We calculated the mean nearest-neighbour distance, formation energy and maximum zone-centre phonon frequency without LO shift of 12 crystals of two elements. The method was PBE, and the runs were done in ABINIT.

| crystal | structure | mean nearest-neighbour distance (Å) | formation energy (eV/atom) | max. phonon at Γ, no LO shift (cm⁻¹) |
|---|---|---|---|---|
| GaP | zinc blende | 2.39 | -0.4280 | 344.9 |
| ScP | rock salt | 2.66 | -1.5236 | 301.4 |
| GaN | zinc blende | 1.97 | -0.4588 | 517.7 |
| SiC | zinc blende | 1.90 | -0.2691 | 776.9 |
| SrSi2 | P4_132 | 2.69 | -0.3701 | 402.2 |
| VC | rock salt | 2.08 | -0.5134 | 548.3 |
| ZnO | zinc blende | 2.00 | -1.4013 | 358.7 |
| SnO2 | rutile | 2.09 | -1.5666 | 703.2 |
| SrF2 | fluorite | 2.53 | -3.9353 | 271.8 |
| AlAs | zinc blende | 2.48 | -0.4923 | 346.7 |
| ZrO2 | P4_2/nmc | 2.08 | -3.3535 | 617.1 |
| SiO2 | rutile | 1.77 | -2.5868 | 908.2 |

Put the maximum zone-centre phonon frequency without LO shift next to the mean nearest-neighbour distance. Where the maximum zone-centre phonon frequency without LO shift is higher, the mean nearest-neighbour distance is mostly smaller. Not every pair follows this. For SrSi2, the maximum zone-centre phonon frequency without LO shift is 402.2 cm⁻¹, above the 344.9 cm⁻¹ of GaP. But the mean nearest-neighbour distance of SrSi2 is 2.69 Å, which is larger than the 2.39 Å of GaP. In the table, SiO2 has the highest maximum zone-centre phonon frequency without LO shift. That value is 908.2 cm⁻¹. At the other end sits SrF2, with 271.8 cm⁻¹. Group the crystals. The 3 that contain silicon have a mean maximum zone-centre phonon frequency without LO shift of 695.8 cm⁻¹. The remaining ones have a mean of 445.5 cm⁻¹.